# Maximum zone-centre phonon frequency without LO shift, formation energy and volume per atom of crystals that contain magnesium

Using UPET with PET-MAD-S 1.6, we obtained the maximum zone-centre phonon frequency without LO shift, formation energy and volume per atom of 13 crystals that contain magnesium, listed in the table below. The mean atomic mass is not a result of the calculations. It follows directly from the formula.

```json
[
  {"crystal": "Mg3AsP (Cmme)", "max. phonon at Γ, no LO shift (cm⁻¹)": 380, "formation energy (eV/atom)": -0.62, "mean atomic mass (u)": 35.8, "volume per atom (Å³)": 22.40},
  {"crystal": "Li2MgCd (P6_3/mmc)", "max. phonon at Γ, no LO shift (cm⁻¹)": 375, "formation energy (eV/atom)": -0.10, "mean atomic mass (u)": 37.6, "volume per atom (Å³)": 21.04},
  {"crystal": "MgGe2SnN4 (Cm)", "max. phonon at Γ, no LO shift (cm⁻¹)": 856, "formation energy (eV/atom)": -0.18, "mean atomic mass (u)": 43.0, "volume per atom (Å³)": 13.33},
  {"crystal": "Mg2TaN3 (C2/m)", "max. phonon at Γ, no LO shift (cm⁻¹)": 753, "formation energy (eV/atom)": -1.37, "mean atomic mass (u)": 45.3, "volume per atom (Å³)": 10.40},
  {"crystal": "Mg3Cu5 (Amm2)", "max. phonon at Γ, no LO shift (cm⁻¹)": 294, "formation energy (eV/atom)": -0.02, "mean atomic mass (u)": 48.8, "volume per atom (Å³)": 14.29},
  {"crystal": "Mg2Ag2CS (P4mm)", "max. phonon at Γ, no LO shift (cm⁻¹)": 555, "formation energy (eV/atom)": 0.01, "mean atomic mass (u)": 51.4, "volume per atom (Å³)": 17.78},
  {"crystal": "Li3Mg2Bi2 (C2/m)", "max. phonon at Γ, no LO shift (cm⁻¹)": 415, "formation energy (eV/atom)": -0.15, "mean atomic mass (u)": 69.6, "volume per atom (Å³)": 23.51},
  {"crystal": "LiMgBi (half-Heusler)", "max. phonon at Γ, no LO shift (cm⁻¹)": 382, "formation energy (eV/atom)": -0.33, "mean atomic mass (u)": 80.1, "volume per atom (Å³)": 22.61},
  {"crystal": "Mg3Zn3Te5Se (P3m1)", "max. phonon at Γ, no LO shift (cm⁻¹)": 309, "formation energy (eV/atom)": -0.84, "mean atomic mass (u)": 82.2, "volume per atom (Å³)": 30.02},
  {"crystal": "MgZnTe2 (P-4m2)", "max. phonon at Γ, no LO shift (cm⁻¹)": 276, "formation energy (eV/atom)": -0.83, "mean atomic mass (u)": 86.2, "volume per atom (Å³)": 30.99},
  {"crystal": "MgPbSe2 (P3m1)", "max. phonon at Γ, no LO shift (cm⁻¹)": 273, "formation energy (eV/atom)": -0.92, "mean atomic mass (u)": 97.4, "volume per atom (Å³)": 32.18},
  {"crystal": "Ba3Mg2Zr3Sb10 (Amm2)", "max. phonon at Γ, no LO shift (cm⁻¹)": 259, "formation energy (eV/atom)": -0.60, "mean atomic mass (u)": 108.4, "volume per atom (Å³)": 28.12},
  {"crystal": "Mg3ZnHg2Te6 (P3m1)", "max. phonon at Γ, no LO shift (cm⁻¹)": 281, "formation energy (eV/atom)": -0.70, "mean atomic mass (u)": 108.8, "volume per atom (Å³)": 33.51}
]
```

Of all entries, MgGe2SnN4 has the highest maximum zone-centre phonon frequency without LO shift, 856 cm⁻¹, and Ba3Mg2Zr3Sb10 the lowest, 259 cm⁻¹. In most pairs of crystals, the one with the larger volume per atom has the lower maximum zone-centre phonon frequency without LO shift. Compare Li3Mg2Bi2 and Mg3Cu5: the volume per atom is 23.51 Å³ for Li3Mg2Bi2 and 14.29 Å³ for Mg3Cu5, while the maximum zone-centre phonon frequency without LO shift is 415 cm⁻¹ and 294 cm⁻¹. Against the tendency, the maximum zone-centre phonon frequency without LO shift of Li3Mg2Bi2 is higher.